## Table of Debye temperature and volume per atom for crystals that contain sodium

Calculations with r2SCAN+D3(BJ) in GPAW gave the Debye temperature and volume per atom listed here for 9 crystals that contain sodium.

| crystal | elastic Debye temperature (K) | volume per atom (Å³) |
|---|---|---|
| KNaTe (P4/nmm) | 189.93 | 33.883 |
| NaSnP (P6_3mc) | 281.69 | 24.892 |
| Na2Ag2TeSe (P4mm) | 203.72 | 22.943 |
| K3NaH4 (Pm-3m) | 359.75 | 19.947 |
| KNaH2 (P4/mmm) | 403.31 | 17.981 |
| KNa3H4 (Pm-3m) | 459.06 | 15.832 |
| Na4H3F (Pm-3m) | 526.95 | 12.890 |
| Na2HF (P4/mmm) | 521.27 | 12.539 |
| Na4HF3 (Pm-3m) | 514.80 | 12.251 |

The volume per atom and the Debye temperature tend to move in opposite directions: a larger volume per atom usually goes with a lower Debye temperature. Na4H3F departs from this pattern relative to Na4HF3. Its volume per atom is larger, 12.890 Å³ against 12.251 Å³, while its Debye temperature is higher, 526.95 K against 514.80 K. The 6 crystals that contain hydrogen have a mean volume per atom of 15.240 Å³, the others one of 27.239 Å³. At 33.883 Å³, the volume per atom of KNaTe is the largest in the table. The smallest is that of Na4HF3, at 12.251 Å³.